**Computed density and mean nearest-neighbour distance across crystals of space group P3m1**

Table of density and mean nearest-neighbour distance, calculated with rev-vdW-DF2 in CP2K, covering 17 crystals of space group P3m1. The column of mean atomic mass was worked out from the formulae, not calculated.

```
crystal     density (g/cm³)  mean atomic mass (u)  mean nearest-neighbour distance (Å)
Al5InSb6              4.340                    82                                 2.72
CaAlSiH               2.321                    24                                 2.09
HfTiSe2S2             5.615                    75                                 2.53
Ti2SeS3               3.757                    45                                 2.47
W4Te3Se5              9.054                   126                                 2.64
GaIn3Se2S2            4.824                    80                                 2.58
Si5Ge2C5              3.466                    29                                 2.05
Si3GeSnC3             4.473                    39                                 2.02
ScGaN2                4.520                    36                                 2.01
GeBi3SbS7             5.775                    87                                 2.76
BaAlSiH               3.818                    48                                 2.15
SrAlSiH               3.155                    36                                 2.12
AlGe2SbTe5            5.852                   104                                 2.94
PtSnSe3S              6.976                    97                                 2.62
ZrMoTeS3              5.257                    68                                 2.57
TaSiSnC               8.224                    85                                 2.22
HfSi2Te8C             3.111                   106                                 2.44
```

Where the mean atomic mass is higher, the mean nearest-neighbour distance tends to be larger as well. HfSi2Te8C goes against this: its mean atomic mass is higher than that of Al5InSb6 (106 u against 82 u), yet its mean nearest-neighbour distance of 2.44 Å is smaller than the 2.72 Å of Al5InSb6. TaSiSnC and ZrMoTeS3 also go against the trend. TaSiSnC has the higher mean atomic mass (85 u against 68 u), yet its mean nearest-neighbour distance is smaller (2.22 Å against 2.57 Å). Replacing one element by the next one down its group raises the mean nearest-neighbour distance each time: CaAlSiH 2.09 Å, SrAlSiH 2.12 Å, BaAlSiH 2.15 Å. Of all entries, AlGe2SbTe5 shows the largest mean nearest-neighbour distance (2.94 Å) and ScGaN2 the smallest (2.01 Å).